# Computed values of density of states near the Fermi level, distance to the site's neighbours and change in volume per atom for point defects in crystals that contain titanium

In the table I have put together the density of states near the Fermi level, distance to the site's neighbours and change in volume per atom of 10 point defects in crystals that contain titanium. I calculated every value myself in VASP at the PBEsol level.

| crystal | crystal structure | defect | DOS within 0.4 eV of the Fermi level (states/eV per atom) | mean distance to neighbours (Å) | change in volume (%) |
|---|---|---|---|---|---|
| Ti | P6/mmm | 5.56% Hf | 1.14 | 2.8803 | 1.623 |
| TiMoCN | P3m1 | F-doped, cell of 32 atoms | 0.48 | 2.2896 | 0.732 |
| ZrTi2TaSi8 | Pmm2 | 12.5% Sb | 0.48 | 2.6962 | 6.532 |
| TiSb2 | I4/mcm | Ge-doped, cell of 24 atoms | 0.42 | 2.8406 | -1.286 |
| Ti3NbSi8 | Amm2 | 6.25% As | 0.40 | 2.6252 | 1.216 |
| ZrHf2TiSi8 | C222 | 6.25% Al | 0.39 | 2.7696 | 1.041 |
| Zr2Hf2TiN5 | R-3m | 25% Ta | 0.34 | 2.2002 | -1.281 |
| Ti2CN | P4/mmm | B-doped, cell of 32 atoms | 0.29 | 2.1560 | 0.653 |
| LiTi2O4 | spinel | 6.25% B | 0.18 | 2.0595 | 1.994 |
| TiNbPb2O6 | P4/mmm | 8.33% N | 0.16 | 1.9605 | 0.598 |

- At the top of the range for distance to the site's neighbours is Ti with 5.56% Hf with 2.8803 Å, and at the bottom is TiNbPb2O6 with 8.33% N with 1.9605 Å.
- When I compared the density of states near the Fermi level with the distance to the site's neighbours, a higher density of states near the Fermi level was most of the time linked to a larger distance to the site's neighbours.
- I noticed at least one case that does not fit. With 0.48 states/eV per atom, the density of states near the Fermi level of F-doped TiMoCN is higher than the 0.39 states/eV per atom of ZrHf2TiSi8 with 6.25% Al, but the distance to the site's neighbours of F-doped TiMoCN is smaller, at 2.2896 Å against 2.7696 Å.